Calculated minimum direct gap and ionisation energy of films that contain aluminium

All values in the table are calculated. They cover the minimum direct gap and ionisation energy of 14 films that contain aluminium and come from HSE06@PBE runs in GPAW. All structures were relaxed with PBE before these calculations.

| crystal | crystal structure | film | minimum direct gap (eV) | ionisation energy (eV) |
|---|---|---|---|---|
| Al2GaP2N(100) | I-4m2 | 3.7 Å | 2.281 | 5.6 |
| AlGa2As3(100) | Imm2 | 8.1 Å | 1.968 | 5.5 |
| Al2O3(10-11) | R-3c | 7.9 Å | 5.551 | 8.7 |
| AlGaInAs3(11-20) | P3m1 | 4.2 Å | 2.389 | 5.7 |
| GaAlN2(11-20) | – | 8 Å, Ga at the surface | 3.279 | 6.6 |
| Al2AsP(11-20) | P3m1 | 11.9 Å | 2.371 | 5.9 |
| AlGaSbAs(010) | Cm | 10.5 Å | 1.553 | 5.2 |
| AlB2N3(010) | Cm | 5.3 Å | 3.744 | 6.1 |
| Al2SbP(010) | Cm | 8.3 Å | 1.870 | 5.6 |
| AlGa3As2P2(010) | Cm | 4.0 Å | 2.656 | 5.9 |
| K2NaAlAs2(010) | Ibam | 22.7 Å | 1.576 | 2.4 |
| Al2Ga2InAs5(010) | Cm | 8.2 Å | 1.927 | 5.5 |
| Al2SbAs(11-20) | R3m | 10.6 Å | 1.621 | 5.3 |
| Al6Sb2AsP3(100) | C2 | 6.1 Å | 1.151 | 5.7 |

In most cases a crystal with a higher ionisation energy also has a larger minimum direct gap. Compare Al6Sb2AsP3(100) and AlGa2As3(100): 5.7 eV against 5.5 eV for the ionisation energy, but 1.151 eV against 1.968 eV for the minimum direct gap, so the minimum direct gap of Al6Sb2AsP3(100) is smaller despite its higher ionisation energy. At the top end, Al2O3(10-11) reaches an ionisation energy of 8.7 eV, and at the bottom end K2NaAlAs2(010) has 2.4 eV. The mean ionisation energy is 5.2 eV for the 9 crystals that contain arsenic and 6.5 eV for the others.